Crystals of three elements: density of states near the Fermi level and Fermi velocity

Calculations with r2SCAN in GPAW gave the density of states near the Fermi level and Fermi velocity of 11 crystals of three elements, which are listed in the table. Before these calculations, all structures were relaxed with PBE. Mean atomic masses were taken from the formulas, not from the calculations.

```
crystal  structure  DOS within 0.2 eV of the Fermi level (states/eV per atom)  mean atomic mass (u)  mean Fermi velocity (×10⁵ m/s)
In2SbP        R-3m                                                        0.5                    96                             8.1
ZrPdSi2     P4/mmm                                                        0.4                    63                             5.6
ScInCu2    Heusler                                                        0.4                    72                             6.4
CuHg2Sn    Heusler                                                        0.5                   146                            11.4
TiMoN2       P-3m1                                                        0.3                    43                             3.7
ZrSbS2        Pmm2                                                        0.5                    69                             4.0
ZrTaGe2       Pmmm                                                        0.5                   104                             6.1
TiVGe2        Pmm2                                                        0.6                    61                             4.4
ZrTiGe2      P-6m2                                                        0.2                    71                             3.9
Pd2TeSe      P-6m2                                                        0.5                   105                             5.1
ZrTaC2        R-3m                                                        0.3                    74                             7.7
```

The highest Fermi velocity in the table belonged to CuHg2Sn (11.4 ×10⁵ m/s), the lowest to TiMoN2 (3.7 ×10⁵ m/s). A higher Fermi velocity tended to go with a higher mean atomic mass in this table. An example that did not follow was ScInCu2 against Pd2TeSe. The Fermi velocity was 6.4 ×10⁵ m/s for ScInCu2 and 5.1 ×10⁵ m/s for Pd2TeSe, yet the mean atomic mass of ScInCu2 (72 u) was lower than that of Pd2TeSe (105 u).